# Density of states near the Fermi level, formation energy, density and lattice parameter a across a set of crystals of space group P4/mmm that contain boron

The table lists the density of states near the Fermi level, formation energy, density and lattice parameter a of 6 crystals of space group P4/mmm that contain boron, all calculated with r2SCAN in VASP.

| crystal | DOS within 0.2 eV of the Fermi level (states/eV per atom) | formation energy (eV/atom) | density (g/cm³) | a (Å) |
|---|---|---|---|---|
| Zn3BN3 | 0.0 | -0.158 | 5.67 | 3.0375 |
| TaNbB2 | 0.2 | -0.698 | 10.10 | 3.2507 |
| HfTaB2 | 0.3 | -0.613 | 12.26 | 3.3176 |
| Cd3BN3 | 0.1 | 0.045 | 6.83 | 3.3339 |
| ZrTaB2 | 0.3 | -0.581 | 9.22 | 3.3446 |
| ZrHfB2 | 0.5 | -0.453 | 8.39 | 3.4416 |

The lattice parameter a ranges from 3.0375 Å for Zn3BN3 to 3.4416 Å for ZrHfB2. Where the density of states near the Fermi level is higher, the lattice parameter a is usually larger too. With a density of states near the Fermi level of 0.2 states/eV per atom, TaNbB2 exceeds Cd3BN3 (0.1 states/eV per atom) in this respect, yet the lattice parameter a of TaNbB2, 3.2507 Å, is smaller than that of Cd3BN3, 3.3339 Å.